The table below lists the density, volume per atom and formation energy of 8 crystals of four elements, all calculated with PBE in VASP.

| crystal | structure | density (g/cm³) | volume per atom (Å³) | formation energy (eV/atom) |
|---|---|---|---|---|
| MgIn4CdTe8 | F-43m | 5.60 | 34.3 | -0.341 |
| K2La2Sb2O | Imm2 | 4.71 | 31.0 | -1.295 |
| AlGa2Bi2N | I-4m2 | 6.73 | 24.6 | 0.304 |
| SrGaSiH | P3m1 | 4.07 | 19.0 | -0.415 |
| KLaPdO3 | C2/m | 5.56 | 16.6 | -2.003 |
| VNiMo2Si2 | Pmma | 7.33 | 13.5 | -0.355 |
| TiVWC | R3m | 9.27 | 13.2 | -0.203 |
| Pt2RhIrO8 | Pmmm | 10.19 | 11.0 | -0.644 |

Of the crystals listed, MgIn4CdTe8 has the largest volume per atom (34.3 Å³) and Pt2RhIrO8 the smallest (11.0 Å³). As a general trend, a crystal with a higher density tends to have a smaller volume per atom. Compare MgIn4CdTe8 with SrGaSiH. The density is 5.60 g/cm³ for MgIn4CdTe8 and 4.07 g/cm³ for SrGaSiH, so MgIn4CdTe8 has the higher density, but its volume per atom is larger: 34.3 Å³ against 19.0 Å³. MgIn4CdTe8 has more volume per atom than SrGaSiH and is nonetheless the denser of the two. This is explained fully by the mean atomic mass, 115 u for MgIn4CdTe8 compared with 47 u for SrGaSiH, since density is that mass divided by the volume per atom. The crystals MgIn4CdTe8 and KLaPdO3 have nearly the same density (5.60 g/cm³ and 5.56 g/cm³) but clearly different volumes per atom (34.3 Å³ and 16.6 Å³).